**Crystals of three elements compared by densities of states near the Fermi level**

This table gives the densities of states near the Fermi level of 16 crystals of three elements. The figures were calculated, using PBEsol within GPAW. The geometries used here come from an earlier relaxation with PBE. The mean atomic mass is simply read off from the formula of each crystal, not obtained from the calculations.

```json
[
  {"crystal": "BaRu2As2", "structure": "I4/mmm", "DOS within 0.2 eV of the Fermi level (states/eV per atom)": 0.370, "mean atomic mass (u)": 97.9},
  {"crystal": "InCuO2", "structure": "P4mm", "DOS within 0.2 eV of the Fermi level (states/eV per atom)": 0.368, "mean atomic mass (u)": 52.6},
  {"crystal": "CoPt3Ge4", "structure": "Pm", "DOS within 0.2 eV of the Fermi level (states/eV per atom)": 0.364, "mean atomic mass (u)": 116.8},
  {"crystal": "Mg2Ni2Sn", "structure": "P4/mbm", "DOS within 0.2 eV of the Fermi level (states/eV per atom)": 0.610, "mean atomic mass (u)": 56.9},
  {"crystal": "Zn4GaNi5", "structure": "P4/m", "DOS within 0.2 eV of the Fermi level (states/eV per atom)": 0.534, "mean atomic mass (u)": 62.5},
  {"crystal": "PtIrGe2", "structure": "Pmc2_1", "DOS within 0.2 eV of the Fermi level (states/eV per atom)": 0.164, "mean atomic mass (u)": 133.1},
  {"crystal": "Si5Ge2C", "structure": "Pm", "DOS within 0.2 eV of the Fermi level (states/eV per atom)": 0.124, "mean atomic mass (u)": 37.2},
  {"crystal": "Ta3NbC4", "structure": "C2/m", "DOS within 0.2 eV of the Fermi level (states/eV per atom)": 0.341, "mean atomic mass (u)": 85.5},
  {"crystal": "SrNbO3", "structure": "Imma", "DOS within 0.2 eV of the Fermi level (states/eV per atom)": 0.268, "mean atomic mass (u)": 45.7},
  {"crystal": "Pt3IrSi4", "structure": "Pm", "DOS within 0.2 eV of the Fermi level (states/eV per atom)": 0.245, "mean atomic mass (u)": 111.2},
  {"crystal": "HfMoN2", "structure": "P4/mmm", "DOS within 0.2 eV of the Fermi level (states/eV per atom)": 0.648, "mean atomic mass (u)": 75.6},
  {"crystal": "InCdSn2", "structure": "Heusler", "DOS within 0.2 eV of the Fermi level (states/eV per atom)": 0.557, "mean atomic mass (u)": 116.2},
  {"crystal": "GeSn3C2", "structure": "I-4m2", "DOS within 0.2 eV of the Fermi level (states/eV per atom)": 0.134, "mean atomic mass (u)": 75.5},
  {"crystal": "NiPt4Ge5", "structure": "P3m1", "DOS within 0.2 eV of the Fermi level (states/eV per atom)": 0.453, "mean atomic mass (u)": 120.2},
  {"crystal": "Hf5CN4", "structure": "C2/m", "DOS within 0.2 eV of the Fermi level (states/eV per atom)": 0.280, "mean atomic mass (u)": 96.0},
  {"crystal": "ZrMoS5", "structure": "Pm", "DOS within 0.2 eV of the Fermi level (states/eV per atom)": 0.383, "mean atomic mass (u)": 49.6}
]
```

For the density of states near the Fermi level, the extremes are HfMoN2 (0.648 states/eV per atom) and Si5Ge2C (0.124 states/eV per atom), the former being the highest and the latter the lowest. Across the table, the mean atomic mass does not follow the density of states near the Fermi level in any clear way. The 3 crystals that contain nickel have a mean density of states near the Fermi level of 0.532 states/eV per atom, the others a mean of 0.327 states/eV per atom.